**Summary of density, formation energy and volume per atom in crystals that contain niobium**

optB86b-vdW calculations in VASP give the density, formation energy and volume per atom shown below for 14 crystals that contain niobium. The mean atomic mass is not a calculated result but follows from the formula.

```
crystal	structure	density (g/cm³)	mean atomic mass (u)	formation energy (eV/atom)	volume per atom (Å³)
NbTe4	P4/mcc	6.8	120.7	-0.3180	29.310
NbWTe4	P-6m2	8.4	131.2	-0.2346	26.007
NbFeTe2Se2	P-6m2	6.9	93.6	-0.2891	22.634
NbFeSe2S2	P-6m2	5.5	61.8	-0.7513	18.829
NbPt2	I4/mmm	16.5	161.0	-0.6919	16.241
TaNbMo6	P4/mmm	11.0	106.2	-0.0965	16.073
NbIr	P4/mmm	14.9	142.6	-0.5558	15.843
TiNbAlC	P-3m1	5.2	44.9	-0.6605	14.251
Nb5C2N3	P-6m2	7.8	53.1	-0.8771	11.246
Zr3TiNb2N6	C2/m	7.3	49.3	-1.6712	11.238
TaNb2C3	P-3m1	10.0	67.1	-0.6764	11.167
Ta2NbCN2	P3m1	12.4	82.5	-1.0347	11.024
ZrNbO4	P-4m2	6.3	41.4	-3.1222	10.884
NbVN2	P-6m2	7.4	43.0	-1.2793	9.594
```

Broadly, a crystal with a larger volume per atom also has a higher formation energy. An exception: NbTe4 has the larger volume per atom (29.310 Å³ against 16.073 Å³ for TaNbMo6) but a lower formation energy (-0.3180 eV/atom against -0.0965 eV/atom). NbFeSe2S2 is another exception: its volume per atom is larger than that of NbIr (18.829 Å³ against 15.843 Å³), yet its formation energy is lower (-0.7513 eV/atom against -0.5558 eV/atom). For the 3 entries that contain tellurium, the mean formation energy comes to -0.2806 eV/atom, compared with -1.0379 eV/atom for the rest.